### Minimum direct gap, electron affinity and ionisation energy for a set of sheets that contain hafnium

The table below lists the minimum direct gap, electron affinity and ionisation energy of 6 sheets that contain hafnium, calculated with PBE in CP2K 2026.2. Structural relaxation had been carried out beforehand with r2SCAN+D3(BJ), and the resulting structures were used without further change.

```
crystal,form,minimum direct gap (eV),electron affinity (eV),ionisation energy (eV)
Hf3Se5S,2 layers,0.9,5.1,5.8
HfSeS,single layer,1.1,5.1,6.1
Zr2HfSe6,3 layers,1.2,5.2,5.7
HfTiS4,single layer,0.6,5.7,6.3
Hf2TiS6,2 layers,0.6,5.7,6.3
HfSn3S8,2 layers,1.3,6.0,6.9
```

The electron affinity does not appear to follow the minimum direct gap in any consistent way across this set of crystals.